For this report, 8 crystals that contain copper were studied. Their elastic constant C33, volume per atom and bulk modulus, as calculated with PET-OMat-S in UPET, are shown in the table.

| crystal | C33 (GPa) | volume per atom (Å³) | bulk modulus (GPa) |
|---|---|---|---|
| Al4CuRh5 (P4/mmm) | 292.3 | 13.4 | 187.8 |
| NiCu2Ru (P4/mmm) | 181.1 | 12.2 | 165.6 |
| Ni2Cu7 (P-31m) | 278.9 | 11.5 | 157.4 |
| CoCu2 (P-3m1) | 274.2 | 11.5 | 156.7 |
| NbCu (NiAs type) | 196.1 | 16.7 | 145.9 |
| Ti2NiCu (P4/nmm) | 204.4 | 13.9 | 136.7 |
| MnCuPt (P3m1) | 235.9 | 14.1 | 131.8 |
| CoCuSe2 (P3m1) | 90.8 | 20.1 | 57.3 |

On the whole, the volume per atom tends to be smaller where the bulk modulus is higher. Al4CuRh5 departs from this tendency: its bulk modulus is higher than that of CoCu2 (187.8 GPa against 156.7 GPa), yet its volume per atom is larger (13.4 Å³ against 11.5 Å³).